Below are calculated band gap, effective hole mass and effective electron mass for 10 crystals of four elements. The calculations used revPBE+D3(BJ) and ran in Quantum ESPRESSO. The atom positions and cell shapes come from an earlier relaxation with PBEsol. No calculation went into the mean atomic mass. The formula determines it.

```json
[
  {"crystal": "AlBAsN (R3m)", "mean atomic mass (u)": 31.68, "band gap (eV)": 0.32, "hole mass (mₑ)": 0.310, "electron mass (mₑ)": 0.351},
  {"crystal": "MgZnCd4O6 (C2)", "mean atomic mass (u)": 52.94, "band gap (eV)": 0.34, "hole mass (mₑ)": 0.269, "electron mass (mₑ)": 0.093},
  {"crystal": "Al4SbAs2P (P3m1)", "mean atomic mass (u)": 51.31, "band gap (eV)": 0.53, "hole mass (mₑ)": 0.277, "electron mass (mₑ)": 0.217},
  {"crystal": "Zn3Cd2SeS4 (R3m)", "mean atomic mass (u)": 62.82, "band gap (eV)": 0.97, "hole mass (mₑ)": 0.403, "electron mass (mₑ)": 0.148},
  {"crystal": "AlGaInAs3 (P3m1)", "mean atomic mass (u)": 72.72, "band gap (eV)": 0.30, "hole mass (mₑ)": 0.084, "electron mass (mₑ)": 0.035},
  {"crystal": "Al3InSb3As (R3m)", "mean atomic mass (u)": 79.50, "band gap (eV)": 0.60, "hole mass (mₑ)": 0.160, "electron mass (mₑ)": 0.152},
  {"crystal": "Mg3Zn2HgO6 (C2)", "mean atomic mass (u)": 41.69, "band gap (eV)": 1.10, "hole mass (mₑ)": 0.700, "electron mass (mₑ)": 0.235},
  {"crystal": "MgZn4CdO6 (C2)", "mean atomic mass (u)": 41.19, "band gap (eV)": 0.91, "hole mass (mₑ)": 0.540, "electron mass (mₑ)": 0.177},
  {"crystal": "MgZn2Cd3O6 (C2)", "mean atomic mass (u)": 49.02, "band gap (eV)": 0.47, "hole mass (mₑ)": 0.339, "electron mass (mₑ)": 0.119},
  {"crystal": "AlGa2In3N6 (P31m)", "mean atomic mass (u)": 49.58, "band gap (eV)": 0.66, "hole mass (mₑ)": 0.290, "electron mass (mₑ)": 0.103}
]
```

The effective hole mass ranges from 0.084 mₑ for AlGaInAs3 up to 0.700 mₑ for Mg3Zn2HgO6. Crystals with a larger band gap mostly have a larger effective hole mass as well. The rule is not strict, though. Al3InSb3As and AlBAsN go against the trend. The band gap is 0.60 eV for Al3InSb3As and 0.32 eV for AlBAsN. But the effective hole mass is 0.160 mₑ for Al3InSb3As and 0.310 mₑ for AlBAsN, so it is smaller for Al3InSb3As. Split the table in two. The 3 crystals that contain indium average 0.178 mₑ in effective hole mass, the rest 0.405 mₑ.